Calculations with PET-OMat-S in UPET 0.3.1 provide the transverse speed of sound, maximum zone-centre phonon frequency without LO shift and elastic constant C13 of the 14 crystals of four elements gathered in the table below.

```
crystal,structure,transverse speed of sound (km/s),"max. phonon at Γ, no LO shift (cm⁻¹)",C13 (GPa)
ScFeBi2O6,R3,2.53,630.95,50.5
ScBBi2O6,R3,2.14,1087.87,33.9
TiVCrN3,P3m1,4.71,586.17,174.2
ScAlBi2O6,R3,2.70,671.34,47.0
MnFe2Ni8Pt,P4mm,3.08,276.09,91.9
In2BSb2As,I-4m2,2.09,459.43,41.8
Hf2CrWN2,P4mm,3.17,528.30,159.9
Ti3Co3SiGe2,P-62m,3.51,400.23,129.1
YSc2In2N5,I4mm,4.10,595.37,114.0
InCoAgPd,P3m1,1.72,215.85,85.9
Zn3HgSeS3,P3m1,2.16,315.09,38.3
CrW2MoN4,P3m1,3.85,610.36,160.9
ZrHfAl2Ni2,P-62m,2.77,353.87,118.9
LaTi2SbO6,R3,2.81,559.97,62.9
```

The transverse speed of sound broadly follows the elastic constant C13, so that crystals whose elastic constant C13 is higher tend to have a transverse speed of sound that is higher too. Compare Hf2CrWN2 and YSc2In2N5. Although the elastic constant C13 of Hf2CrWN2 is higher (159.9 GPa against 114.0 GPa), its transverse speed of sound (3.17 km/s) is lower than the 4.10 km/s of YSc2In2N5. The transverse speeds of sound range from 1.72 km/s for InCoAgPd up to 4.71 km/s for TiVCrN3. Among the 4 crystals that contain nitrogen, the transverse speed of sound is 3.96 km/s on average, while the remaining crystals give a mean of 2.55 km/s.